Computed Young's modulus, longitudinal speed of sound and bulk modulus of crystals of space group P6/mmm

Below are the Young's modulus, longitudinal speed of sound and bulk modulus of 15 crystals of space group P6/mmm. All values were calculated at the MACE-MPA-0 level with MACE 0.3.16.

| crystal | Young's modulus (GPa) | longitudinal speed of sound (km/s) | bulk modulus (GPa) |
|---|---|---|---|
| WB2 | 356 | 5.86 | 259 |
| TaCu2 | 181 | 4.78 | 191 |
| VCo6Si6 | 253 | 7.13 | 189 |
| ZrNi6Si6 | 269 | 7.14 | 182 |
| Al2Mo | 150 | 6.52 | 160 |
| GaCo3Ge2 | 216 | 5.89 | 157 |
| MnCoGe2 | 194 | 5.62 | 133 |
| ScFe5 | 197 | 5.91 | 124 |
| LaAl3Pd2 | 120 | 4.95 | 92 |
| CoCu2Ag | 91 | 4.27 | 88 |
| KAl9Co2 | 110 | 6.50 | 71 |
| LaMg2Al3 | 93 | 5.58 | 57 |
| Sc | 66 | 5.21 | 49 |
| BaGe5 | 54 | 3.55 | 47 |
| BaLi9Co2 | 26 | 3.73 | 18 |

At the upper end of the Young's modulus values is WB2 with 356 GPa. At the lower end is BaLi9Co2 with 26 GPa. On the whole, the bulk modulus follows the Young's modulus: where the Young's modulus is higher, the bulk modulus is usually higher too.

This does not hold for GaCo3Ge2 and TaCu2. Although the Young's modulus of GaCo3Ge2 is higher (216 GPa compared with 181 GPa), its bulk modulus is lower (157 GPa compared with 191 GPa). ScFe5 and Al2Mo do not follow the tendency either. For ScFe5 the Young's modulus is higher (197 GPa, as opposed to 150 GPa for Al2Mo), whereas its bulk modulus is lower, 124 GPa compared with 160 GPa.